Crystals that contain copper: calculated Drude plasma energy, basal-plane product of resistivity and mean free path, elastic constant C12 and density

The table lists the Drude plasma energy, basal-plane product of resistivity and mean free path, elastic constant C12 and density of 11 crystals that contain copper, as calculated at the PBEsol level with VASP.

| crystal | structure | Drude plasma energy (eV) | basal-plane product of resistivity and mean free path (×10⁻¹⁶ Ω m²) | C12 (GPa) | density (g/cm³) |
|---|---|---|---|---|---|
| CuIr2W | P4/mmm | 7.302 | 5.2 | 136 | 18.94 |
| CuPtIrRu | P4mm | 5.892 | 6.8 | 129 | 16.96 |
| NbCu2Ir | P4/mmm | 5.515 | 5.7 | 236 | 12.46 |
| Ta2AlCu | P4/mmm | 4.877 | 8.1 | 102 | 12.14 |
| CuRh3 | P-6m2 | 6.250 | 5.1 | 174 | 11.76 |
| AlCuPt | P3m1 | 6.989 | 8.4 | 126 | 11.41 |
| Cu2Mo | P6/mmm | 5.435 | 9.2 | 142 | 9.78 |
| Al2CuPt | P4/mmm | 7.425 | 10.0 | 86 | 9.49 |
| TlCu2Se2 | I4/mmm | 3.327 | 16.3 | 32 | 8.05 |
| LuCu2Si2 | I4/mmm | 4.853 | 17.4 | 70 | 8.03 |
| TlCu2S2 | I4/mmm | 3.104 | 15.5 | 35 | 7.18 |

The elastic constant C12 and the basal-plane product of resistivity and mean free path are found to change in opposite directions in most cases. Cu2Mo goes against this: its elastic constant C12 is higher than that of CuPtIrRu (142 GPa against 129 GPa), yet its basal-plane product of resistivity and mean free path is larger (9.2 ×10⁻¹⁶ Ω m² against 6.8 ×10⁻¹⁶ Ω m²). The elastic constant C12 ranges from 32 GPa for TlCu2Se2 to 236 GPa for NbCu2Ir.